### Band gap and ionisation energy for a set of films with (001) faces

Here are the band gap and ionisation energy I calculated for 14 films with (001) faces, using r2SCAN as implemented in VASP 6.6.1. For the structures, I took the ones previously relaxed with PBEsol.

```json
[
  {"crystal": "KSbF6(001)", "crystal structure": "Fm-3m", "film": "9.0 Å", "band gap (eV)": 6.29, "ionisation energy (eV)": 10.273},
  {"crystal": "AlN(001)", "crystal structure": "rock salt", "film": "10.1 Å", "band gap (eV)": 3.84, "ionisation energy (eV)": 4.947},
  {"crystal": "SnF2(001)", "crystal structure": "P4_12_12", "film": "10.2 Å", "band gap (eV)": 3.21, "ionisation energy (eV)": 5.689},
  {"crystal": "NbInO4(001)", "crystal structure": "P2/c", "film": "7.7 Å", "band gap (eV)": 3.12, "ionisation energy (eV)": 6.830},
  {"crystal": "TiO2(001)", "crystal structure": "P2_1/c", "film": "12.3 Å", "band gap (eV)": 3.06, "ionisation energy (eV)": 7.970},
  {"crystal": "TaNO(001)", "crystal structure": "P2_1/c", "film": "10.2 Å", "band gap (eV)": 2.14, "ionisation energy (eV)": 7.178},
  {"crystal": "Mg3Zn2O5(001)", "crystal structure": "Immm", "film": "22.5 Å", "band gap (eV)": 1.88, "ionisation energy (eV)": 4.432},
  {"crystal": "InI(001)", "crystal structure": "–", "film": "12 Å, In at the surface", "band gap (eV)": 1.74, "ionisation energy (eV)": 5.258},
  {"crystal": "AgCl(001)", "crystal structure": "rock salt", "film": "21.8 Å", "band gap (eV)": 1.47, "ionisation energy (eV)": 5.481},
  {"crystal": "MnWO4(001)", "crystal structure": "P2/c", "film": "7.5 Å", "band gap (eV)": 1.32, "ionisation energy (eV)": 5.588},
  {"crystal": "SiGe(001)", "crystal structure": "C2/m", "film": "20.1 Å, H-capped", "band gap (eV)": 0.98, "ionisation energy (eV)": 4.750},
  {"crystal": "MgSnS2(001)", "crystal structure": "–", "film": "10 Å, Sn at the surface", "band gap (eV)": 0.94, "ionisation energy (eV)": 4.513},
  {"crystal": "YbPbTe2(001)", "crystal structure": "–", "film": "12 Å, Pb at the surface", "band gap (eV)": 0.90, "ionisation energy (eV)": 4.267},
  {"crystal": "SnTe2(001)", "crystal structure": "Pa-3", "film": "14.9 Å", "band gap (eV)": 0.36, "ionisation energy (eV)": 4.299}
]
```

The band gap and the ionisation energy broadly go together here, so that a larger band gap usually comes with a higher ionisation energy. Not every pair fits, though. AlN(001) has a band gap of 3.84 eV and TaNO(001) one of 2.14 eV, so AlN(001) is the one with the larger band gap, and still its ionisation energy of 4.947 eV is lower than the 7.178 eV of TaNO(001).

Mg3Zn2O5(001) is likewise out of line when set next to MnWO4(001). It has the larger band gap of the two (1.88 eV, against 1.32 eV for MnWO4(001)), while its ionisation energy of 4.432 eV is lower than the 5.588 eV found for MnWO4(001). The band gap ranges from 0.36 eV for SnTe2(001) up to 6.29 eV for KSbF6(001).